Films that contain silicon: ionisation energy, electron affinity and minimum direct gap

This table holds calculated ionisation energy, electron affinity and minimum direct gap for 12 films that contain silicon. The method is HSEsol, and the program is VASP 6.6.1. The geometries come from an earlier relaxation with r2SCAN, not from the method used for the values.

```
crystal           crystal structure             film  ionisation energy (eV)  electron affinity (eV)  minimum direct gap (eV)
HfSiSe(100)                  P4/nmm            7.2 Å                    4.82                    4.62                      0.2
CdSiBi2(110)                  I-42d           11.5 Å                    4.60                    4.10                      0.7
HfSi2C3(110)                 Cmc2_1           14.9 Å                    4.12                    3.09                      1.0
Si2Ge2SnC(11-20)               P3m1            3.8 Å                    5.31                    4.13                      1.4
Ag2HgSiTe4(100)               I-42m           12.6 Å                    5.90                    4.47                      1.5
MgSiAs2(110)                  I-42d            8.4 Å                    5.65                    4.12                      1.6
Si5Sn(11-20)                   P3m1  7.9 Å, H-capped                    5.12                    3.37                      1.7
Si2Ge(11-20)                   P3m1  5.8 Å, H-capped                    5.20                    3.08                      2.1
ZnSiN2(11-20)                  P3m1            4.6 Å                    6.36                    4.02                      2.3
Si2GeSn(11-20)                 P3m1  8.2 Å, H-capped                    5.13                    3.19                      2.5
SiGe(110)               zinc blende  3.9 Å, H-capped                    5.46                    2.61                      2.9
Si3Sn(11-20)                   P3m1  6.0 Å, H-capped                    5.54                    2.86                      3.0
```

Crystals with a larger electron affinity mostly have a smaller minimum direct gap. Compare Ag2HgSiTe4(100) and CdSiBi2(110). The electron affinity of Ag2HgSiTe4(100) is larger, 4.47 eV against 4.10 eV, but its minimum direct gap is larger: 1.5 eV against 0.7 eV. The minimum direct gap ranges from 0.2 eV for HfSiSe(100) up to 3.0 eV for Si3Sn(11-20). CdSiBi2(110) (electron affinity 4.10 eV) and ZnSiN2(11-20) (electron affinity 4.02 eV) are nearly level in electron affinity. In minimum direct gap they differ clearly, 0.7 eV against 2.3 eV.